The following 12 crystals of space group Fm-3m were calculated with LDA in GPAW 26.7.0, and the table gives their minimum direct gaps. The calculations were performed on structures previously relaxed with r2SCAN. The mean atomic mass is not a calculated quantity. It follows directly from the chemical formula.

\begin{tabular}{lrr}
\hline
crystal & mean atomic mass (u) & minimum direct gap (eV) \\
\hline
Rb2SnF6 & 44.8 & 5.459 \\
Sr2LaNbO6 & 50.3 & 3.059 \\
Cs3SbBr6 & 100.0 & 2.727 \\
Rb2AgBiCl6 & 70.0 & 2.598 \\
Rb2SnCl6 & 55.8 & 2.311 \\
Ba2ZrTiO6 & 51.0 & 2.271 \\
Cs2AgBiBr6 & 106.2 & 2.142 \\
Na2TaNbO6 & 41.6 & 1.854 \\
K2NaRhF6 & 31.8 & 1.813 \\
NaTl2RhF6 & 64.9 & 1.535 \\
Cs2TaNbO6 & 63.6 & 1.493 \\
NaHf2BiO6 & 68.5 & 0.957 \\
\hline
\end{tabular}

The largest minimum direct gap in the table belongs to Rb2SnF6 (5.459 eV), the smallest to NaHf2BiO6 (0.957 eV). Sorting the crystals by mean atomic mass gives no systematic ordering of the minimum direct gap. For the 3 crystals in the table that contain rubidium, the minimum direct gap averages 3.456 eV. The remaining crystals average 1.983 eV.